The table below gives the shear modulus, Poisson's ratio and formation energy of 16 crystals that contain tungsten, as calculated with PET-OMAD-S in UPET 0.3.1.

\begin{tabular}{lrrrr}
\hline
crystal & structure & shear modulus (GPa) & Poisson's ratio & formation energy (eV/atom) \\
\hline
WC & WC type & 257 & 0.2176 & -0.236 \\
WSnTeSe3 & C2/m & 15 & 0.2691 & -0.214 \\
WMoSiC & Pmm2 & 83 & 0.3492 & -0.074 \\
WPb2 & P6\_222 & 39 & 0.3427 & 1.044 \\
Al2W3Mo3 & R32 & 131 & 0.2662 & -0.139 \\
Ag3Ir3W4Mo2 & Pm & 108 & 0.3228 & 0.213 \\
VWC2 & P-6m2 & 115 & 0.3171 & -0.154 \\
WMoSi4 & Pmmn & 164 & 0.1881 & -0.522 \\
WGeC2 & P3m1 & 68 & 0.3475 & 0.632 \\
WP & WC type & 124 & 0.2821 & -0.488 \\
WSnSe4 & Imma & 18 & 0.2615 & -0.299 \\
TaNbW2 & Pmmm & 66 & 0.3658 & -0.034 \\
V2WC3 & P-62c & 201 & 0.2329 & -0.282 \\
TiWSiGe & Pmm2 & 67 & 0.3271 & -0.272 \\
WSi2 & I4/mmm & 169 & 0.1883 & -0.445 \\
TaNb2Al2W3 & C2 & 88 & 0.3040 & -0.101 \\
\hline
\end{tabular}

The formation energy is highest for WPb2 (1.044 eV/atom) and lowest for WMoSi4 (−0.522 eV/atom). The formation energy and the Poisson's ratio broadly rise together: the crystals with a higher formation energy mostly have a higher Poisson's ratio. This does not hold for WC and WP. The formation energy of WC is higher (−0.236 eV/atom against −0.488 eV/atom), but its Poisson's ratio is lower, at 0.2176 against 0.2821.